Table of formation energy and density of states near the Fermi level for crystals with the rock-salt structure

This table gathers calculated formation energy and density of states near the Fermi level for 9 crystals with the rock-salt structure. The calculations were done in CP2K with LDA.

```
crystal  formation energy (eV/atom)  DOS within 0.2 eV of the Fermi level (states/eV per atom)
LaP                          −1.568                                                      0.141
InSe                         −0.471                                                      0.460
CuS                          −0.289                                                      0.477
GeSb                          0.143                                                      0.478
SiSn                          0.347                                                      0.494
LaSe                         −2.041                                                      0.501
InP                          −0.038                                                      0.521
VC                           −0.538                                                      0.527
InSb                         −0.015                                                      0.607
```

We see no clear link between the formation energy and the density of states near the Fermi level among these crystals.